### Crystals that contain vanadium: mean nearest-neighbour distances

Listed: mean nearest-neighbour distances of 15 crystals that contain vanadium, computed with PBEsol in VASP. The mean atomic mass is not a calculated result. It follows from the formula.

```
crystal,structure,mean atomic mass (u),mean nearest-neighbour distance (Å)
CaVCrO4,Imma,30,2.0278
Ca3VN3,Cmcm,30,2.0680
VCoB2,I-4m2,33,1.9586
Ti3V3Si2C4,P3m1,33,2.1446
V3Al2N,P4_132,37,2.1769
TiNbV2Si4,Pmmm,44,2.4943
TiVMo6N8,P-3m1,49,2.1271
HfNb4VN6,P3m1,57,2.1657
V2InC,P6_3/mmc,57,2.2346
Cs2VAgO4,Cmc2_1,61,2.1020
Ta3V2CrC6,C2/m,64,2.1176
VGe2,P6_422,65,2.5767
Zr2V3Ni,R-3m,66,2.6548
VInFe2,Heusler,69,2.5489
Zr2HfVSe8,Amm2,87,2.5333
```

Zr2V3Ni has the largest mean nearest-neighbour distance in the table, at 2.6548 Å. VCoB2 has the smallest, at 1.9586 Å. A higher mean atomic mass mostly goes with a larger mean nearest-neighbour distance here. The trend is not followed by Cs2VAgO4 and V3Al2N. The mean atomic mass of Cs2VAgO4 is higher (61 u, against 37 u for V3Al2N), while the mean nearest-neighbour distance of Cs2VAgO4, at 2.1020 Å, is smaller than the 2.1769 Å of V3Al2N. A close match in mean atomic mass is found for Ta3V2CrC6 and VGe2, at 64 u and 65 u. In mean nearest-neighbour distance they are clearly apart, at 2.1176 Å and 2.5767 Å.